Table of change in volume per atom and distance to the site's neighbours for point defects in crystals that contain nickel

The values of change in volume per atom and distance to the site's neighbours in this table are calculated, not measured. They come from SevenNet-l3i5 runs in SevenNet for 14 point defects in crystals that contain nickel.

| crystal | crystal structure | defect | change in volume (%) | mean distance to neighbours (Å) |
|---|---|---|---|---|
| Co2NiS4 | spinel | Cr-doped, cell of 28 atoms | 1.92 | 2.16 |
| CoNi3Si4 | R3 | Mn-doped, cell of 32 atoms | 0.18 | 2.38 |
| NiSi2 | fluorite | As-doped, cell of 24 atoms | 0.86 | 2.39 |
| HfNi2 | cubic Laves | Co-doped, cell of 24 atoms | -0.06 | 2.43 |
| NiPdGe | P4/nmm | 12.5% Co | -0.02 | 2.46 |
| Ni5Cu3 | I4/mmm | 16.7% Mn | 0.22 | 2.50 |
| Ni2SiGe | P2_1/m | 25% Co | -0.70 | 2.52 |
| Fe2CoNi2 | I4mm | 10% Al | -0.13 | 2.53 |
| CoNiSi4 | P4/mmm | 6.25% Ge | 0.94 | 2.58 |
| NiIrGe | P4/nmm | 25% Co | -0.02 | 2.59 |
| ZnNi | P4/mmm | 6.25% Fe | 0.35 | 2.60 |
| FeNi4Ir2Ge | Pmmm | 6.25% Cu, −0.5% biaxial strain in the (100) plane | 0.17 | 2.60 |
| Ni3Ag3Sn2 | P-4m2 | 16.7% Fe | 0.65 | 2.73 |
| Al2NiPt | Pmn2_1 | 12.5% Ga | 1.38 | 2.73 |

The mean distance to the site's neighbours is 2.41 Å for the 4 crystals that contain cobalt. It is 2.56 Å for the remaining ones. Knowing the change in volume per atom of a crystal in this table says little about its distance to the site's neighbours.